## The minimum direct gap, maximum zone-centre phonon frequency without LO shift and minimum optical phonon frequency of crystals of two elements

In this example, Quantum ESPRESSO 7.5 and PBE were used to calculate the minimum direct gap, maximum zone-centre phonon frequency without LO shift and minimum optical phonon frequency for 7 crystals of two elements, and the results are collected in the table below. The column with the mean atomic mass is worked out from the formula and is not an output of the calculations.

| crystal | minimum direct gap (eV) | mean atomic mass (u) | max. phonon at Γ, no LO shift (cm⁻¹) | min. optical phonon at Γ (cm⁻¹) |
|---|---|---|---|---|
| AgI (wurtzite) | 1.4 | 117 | 109.6 | 21.6 |
| BaC2 (I4/mmm) | 2.3 | 54 | 1859.5 | 148.1 |
| InF3 (ReO3 type) | 4.1 | 43 | 490.3 | 112.2 |
| SiC2 (P3m1) | 2.9 | 17 | 1104.6 | 226.9 |
| Ti2O3 (R-3m) | 0.6 | 29 | 872.3 | 45.1 |
| MgTe2 (Pa-3) | 1.1 | 93 | 211.1 | 54.7 |
| CaC2 (I4/mmm) | 2.4 | 21 | 1875.3 | 213.7 |

Among these crystals, SiC2 has the highest minimum optical phonon frequency (226.9 cm⁻¹). The lowest value, 21.6 cm⁻¹, is found for AgI. One trend stands out: when the maximum zone-centre phonon frequency without LO shift is higher, the minimum optical phonon frequency is in most cases higher too. Not every pair follows it. Compare BaC2 and SiC2: the maximum zone-centre phonon frequency without LO shift of BaC2 is 1859.5 cm⁻¹, that of SiC2 is 1104.6 cm⁻¹, but for the minimum optical phonon frequency we find 148.1 cm⁻¹ for BaC2 and 226.9 cm⁻¹ for SiC2, so the minimum optical phonon frequency of BaC2 is lower. On average, the minimum optical phonon frequency is 196.2 cm⁻¹ for the 3 crystals that contain carbon and 58.4 cm⁻¹ for the remaining ones.